### Formation energy, volume per atom and density of crystals that contain platinum

The formation energy, volume per atom and density of 10 crystals that contain platinum, calculated at the r2SCAN level with VASP, are listed in the table. The values of the mean atomic mass are derived from the composition alone and are not results of the calculations.

| crystal | structure | formation energy (eV/atom) | volume per atom (Å³) | density (g/cm³) | mean atomic mass (u) |
|---|---|---|---|---|---|
| PtSn3P2 | P1 | −0.266 | 22.9 | 7.395 | 102 |
| Pt2SeS | P4_2 | −0.413 | 18.6 | 11.201 | 125 |
| AgAu2Pt3 | C2 | 0.016 | 16.3 | 18.445 | 181 |
| PtSi | rock salt | −0.304 | 15.8 | 11.713 | 112 |
| ZrPt6Si6 | P6/mmm | −0.417 | 15.6 | 11.743 | 110 |
| PtIrW2 | Pmm2 | −0.276 | 15.1 | 20.752 | 189 |
| Cu3Ag3Pt | Cmcm | −0.030 | 14.5 | 11.566 | 101 |
| Pd5PtSi3 | Amm2 | −0.706 | 14.3 | 10.491 | 90 |
| Mn3PtC | P-4m2 | −0.365 | 12.5 | 9.845 | 74 |
| Ni7PtSi8 | Cm | −0.498 | 12.3 | 6.992 | 52 |

The volumes per atom range from 12.3 Å³ for Ni7PtSi8 to 22.9 Å³ for PtSn3P2. Crystals with a higher mean atomic mass tend to show a larger volume per atom as well. This tendency is not followed by PtIrW2 and PtSn3P2. Although the mean atomic mass of PtIrW2 is higher (189 u against 102 u), its volume per atom of 15.1 Å³ is smaller than the 22.9 Å³ of PtSn3P2.